The table lists the density and lattice parameter a of 12 crystals of the Cu3Au type that contain sodium. All values were calculated with PBE in VASP.

```
crystal  density (g/cm³)  a (Å)
NaHf3              10.25   4.49
NaMo3               7.83   4.04
NaZr3               5.27   4.53
NaTi3               3.68   4.22
NaS3                2.80   4.13
Na3Mo               2.78   4.62
NaB3                2.56   3.30
Na3Nb               2.54   4.73
BaNa3               1.84   5.69
Na3Mn               1.79   4.86
Na3Ti               1.71   4.84
Na3H                1.14   4.68
```

There is a trend. A higher density tends to go with a smaller lattice parameter a. The trend fails for NaHf3 and NaB3. Their density values are 10.25 g/cm³ and 2.56 g/cm³. Their lattice parameter a values are 4.49 Å and 3.30 Å. The lattice parameter a of NaHf3 is larger, although its density is higher. BaNa3 and Na3H give a second exception. BaNa3 has the higher density, 1.84 g/cm³ against 1.14 g/cm³. Yet its lattice parameter a is larger, at 5.69 Å against 4.68 Å for Na3H. Consider NaTi3 4.22 Å, NaZr3 4.53 Å, NaHf3 4.49 Å. Only one element is replaced, each time by the next one down the group. The lattice parameter a neither rises nor falls all the way.